The following table gives the transverse speed of sound, longitudinal speed of sound, density and bulk modulus for 9 crystals of three elements. The values are results of r2SCAN calculations run in the unnamed code.

```
crystal,structure,transverse speed of sound (km/s),longitudinal speed of sound (km/s),density (g/cm³),bulk modulus (GPa)
CsRb3H4,Pm-3m,1.673,2.78,2.9,11
CoPtBr6,R-3,1.846,3.24,6.0,36
LiAgO,I4/mmm,2.151,4.42,5.5,73
ZnCdAs4,F222,2.178,3.87,5.7,49
TaNbMo2,Cmm2,2.627,5.36,11.6,226
Nb2Si2C3,I4/mmm,4.079,7.62,5.8,208
Ta3NbC4,Cmmm,4.194,7.02,12.7,330
WMo3N4,P-6m2,4.654,7.94,10.9,373
Mg2NbO3,P-3m1,4.976,8.42,5.4,204
```

The bulk modulus and the density show a broad tendency to go together. Crystals with a higher bulk modulus mostly also have a higher density. The trend does not hold for all pairs. The bulk modulus of Mg2NbO3 is higher than that of CoPtBr6 (204 GPa against 36 GPa), but its density is lower (5.4 g/cm³ against 6.0 g/cm³). The crystals Ta3NbC4 and CsRb3H4 mark the two ends of the range in density, with 12.7 g/cm³ and 2.9 g/cm³, respectively.